**Films with (10-10) faces: calculated density of states near the Fermi level and surface energy**

For 14 films with (10-10) faces, the density of states near the Fermi level and surface energy given below were obtained from PBEsol calculations performed in SIESTA.

```
crystal	crystal structure	film	DOS within 0.2 eV of the Fermi level (states/eV per atom)	surface energy (J/m²)
Sc(10-10)	hcp	11.4 Å	1.933	1.478
ZnCoTe2(10-10)	P-3m1	3.6 Å	1.214	0.650
TaN(10-10)	P-62m	7.5 Å	0.366	3.168
CaGe2(10-10)	P6_3mc	6.9 Å	0.373	0.973
SiC(10-10)	NiAs type	7.4 Å	0.455	3.417
Nb2AlC(10-10)	P6_3/mmc	10.7 Å	0.579	3.209
ScAuGe(10-10)	P6_3mc	3.7 Å	1.094	1.744
ZrReSi(10-10)	P-62m	6.0 Å	0.683	3.092
Re(10-10)	hcp	11.9 Å	0.828	3.564
ZrTe(10-10)	NiAs type	12.8 Å	0.651	1.028
Al2In(10-10)	CdI2 type	10.6 Å	0.423	0.559
MnBi(10-10)	NiAs type	11.0 Å	0.525	0.927
Mo3P2C(10-10)	R32	7.8 Å	0.603	2.637
Hf2S(10-10)	P6_3/mmc	11.6 Å	0.702	2.386
```

The surface energy shows no systematic dependence on the density of states near the Fermi level among these crystals.